Table of change in volume per atom and distance to the site's neighbours for sulfur-doped crystals

This table gives the change in volume per atom and distance to the site's neighbours for 10 sulfur-doped crystals. The values come from calculations with GFN1-xTB, done in tblite 0.8.0.

```
crystal    crystal structure                                                               defect  change in volume (%)  mean distance to neighbours (Å)
In6SbAs5                P3m1                                            S-doped, cell of 36 atoms                  -0.6                             2.61
InAs                wurtzite    S-doped, −2% biaxial strain in the (0001) plane, cell of 36 atoms                   0.2                             2.59
GaAs                wurtzite  S-doped, −1.2% biaxial strain in the (0001) plane, cell of 72 atoms                   0.4                             2.50
Ga2InAsP2              I-4m2                                            S-doped, cell of 30 atoms                   1.1                             2.49
Al2GaAs3                P3m1                                            S-doped, cell of 24 atoms                   1.6                             2.49
Al6AsP5                   Cm                                            S-doped, cell of 36 atoms                   1.5                             2.43
AlP                     Imm2     S-doped, −1% biaxial strain in the (110) plane, cell of 32 atoms                   1.3                             2.42
VC                 rock salt                                            S-doped, cell of 32 atoms                   2.1                             2.20
BeSe             zinc blende                                            S-doped, cell of 54 atoms                  -0.6                             2.15
BP               zinc blende                                            S-doped, cell of 54 atoms                   0.2                             2.02
```

If only the 3 crystals that contain aluminium are counted, the mean change in volume per atom is 1.5 %. The other crystals give a mean of 0.4 %. For these crystals, the change in volume per atom and the distance to the site's neighbours appear unrelated.